This table covers 9 films with (11-20) faces that contain sulfur. For each crystal it gives the density of states near the Fermi level, work function and surface energy. The values come from calculations with r2SCAN in the unnamed code.

```
crystal         crystal structure    film  DOS within 0.2 eV of the Fermi level (states/eV per atom)  work function (eV)  surface energy (J/m²)
Cd4TeS3(11-20)               R-3m   9.7 Å                                                        0.1                5.00                  0.605
NiS(11-20)                    R3m  14.1 Å                                                        0.3                5.47                  0.665
Cd3SeS2(11-20)              P-3m1   5.8 Å                                                        0.2                4.98                  0.826
Ti2SeS(11-20)               P-6m2   6.6 Å                                                        0.7                4.02                  1.012
NbS(11-20)              NiAs type   9.8 Å                                                        0.8                3.94                  1.133
Sc3S2(11-20)                 R-3m   5.3 Å                                                        1.0                2.99                  1.214
Zr2S(11-20)             CdI2 type   7.0 Å                                                        0.9                3.31                  1.749
Ta2CS(11-20)                 R-3m   8.1 Å                                                        0.5                4.09                  2.145
Ti2CS(11-20)             P6_3/mmc   7.9 Å                                                        0.5                3.81                  2.364
```

No crystal in the table has a work function above that of NiS(11-20), which is 5.47 eV. No crystal has one below that of Sc3S2(11-20), which is 2.99 eV. Crystals with a higher density of states near the Fermi level mostly have a smaller work function. Not every pair follows the trend. For Ti2SeS(11-20), the density of states near the Fermi level is 0.7 states/eV per atom and the work function is 4.02 eV. For Ti2CS(11-20), they are 0.5 states/eV per atom and 3.81 eV. So Ti2SeS(11-20) has the higher density of states near the Fermi level but the larger work function.